Listed below are the band gaps of 14 crystals of four elements, as calculated with r2SCAN in GPAW. These calculations start from structures that had already been relaxed with PBEsol. Unlike the other columns, the mean atomic mass was not calculated but taken from the formula.

```
crystal,structure,mean atomic mass (u),band gap (eV)
Ba2TaRuO6,Fm-3m,65.27,0.000
Ca3Ag3As2P,P-62m,69.41,0.000
Si2Ge2PbC,P3m1,70.11,0.000
Ga3InAsN3,P3m1,55.12,0.000
GePbB2C,Ima2,62.69,0.000
Hf2TiNbSi4,Pmmm,76.26,0.000
CsSnBrCl2,P4/mmm,80.48,0.456
GaIn2As2P,Imm2,80.03,0.513
SrAlGeH,P3m1,47.06,0.907
Ba2NiPtO6,P3m1,62.44,1.210
AlGa5As2P4,Cm,54.11,1.759
NaLaTi2O6,Fm-3m,35.36,2.275
Sr2ZrTiO6,Fm-3m,41.03,2.963
YTaSi2O8,I-4,37.83,3.918
```

For the crystals that contain oxygen, 5 in number, the mean band gap is 2.073 eV. The rest come to 0.404 eV. Crystals with a larger band gap mostly have a lower mean atomic mass, though not every pair follows this. For GaIn2As2P and Ga3InAsN3 the tendency is reversed: band gap 0.513 eV against 0.000 eV, mean atomic mass 80.03 u against 55.12 u, so GaIn2As2P has the larger band gap but the higher mean atomic mass. Likewise, CsSnBrCl2 has a larger band gap than Ba2TaRuO6 (0.456 eV and 0.000 eV, respectively), while its mean atomic mass is higher than that of Ba2TaRuO6 (80.48 u against 65.27 u).

These results say nothing about whether each crystal can be made. A number of them exist only on paper.